Change in volume per atom and distance to the site's neighbours: point defects in crystals that contain nickel

Here are 14 point defects in crystals that contain nickel. The change in volume per atom and distance to the site's neighbours in each row come from PET-OMat-S calculations run in UPET.

| crystal | crystal structure | defect | change in volume (%) | mean distance to neighbours (Å) |
|---|---|---|---|---|
| MnFeNi2 | P4/mmm | 12.5% Cu | 0.4 | 2.564 |
| Co2NiSi6 | I4/mmm | Pt-doped, cell of 36 atoms | 2.1 | 2.472 |
| NiO | rock salt | C-doped, cell of 32 atoms | -0.3 | 2.086 |
| InNi | CsCl type | 12.5% Co | -0.1 | 2.723 |
| Ni | I4/mmm | 3.7% Zn, +1.5% biaxial strain in the (001) plane | 0.5 | 2.510 |
| In2Ni | I4/mcm | Au-doped, cell of 24 atoms | 1.7 | 2.851 |
| Fe2Co3Ni3 | P-4m2 | 8.33% Li | 0.3 | 2.515 |
| Al4CoNi3 | Fmmm | 6.25% Cd | 1.8 | 2.618 |
| NaNiO2 | C2/m | 5.56% N | -0.3 | 1.921 |
| LiZn2Ni | Heusler | 12.5% W | 1.1 | 2.655 |
| In5Ni2AuPd2 | Pm | 20% Mg | -1.6 | 2.927 |
| TiNi | P2_1/m | 12.5% Ag, −1.5% biaxial strain in the (010) plane | 2.6 | 2.724 |
| LuNi2 | cubic Laves | 25% Sc | -1.6 | 2.926 |
| ThNi2Ge2 | I4/mmm | Ga-doped, +0.75% biaxial strain in the (001) plane, cell of 25 atoms | 0.0 | 2.445 |

The distance to the site's neighbours and the change in volume per atom vary here without any clear connection. Pt-doped Co2NiSi6 and Ga-doped ThNi2Ge2 have nearly the same distance to the site's neighbours, 2.472 Å and 2.445 Å, but clearly different changes in volume per atom: 2.1 % against 0.0 %. Mean change in volume per atom: 1.4 % for the 3 crystals that contain cobalt, 0.2 % for all others.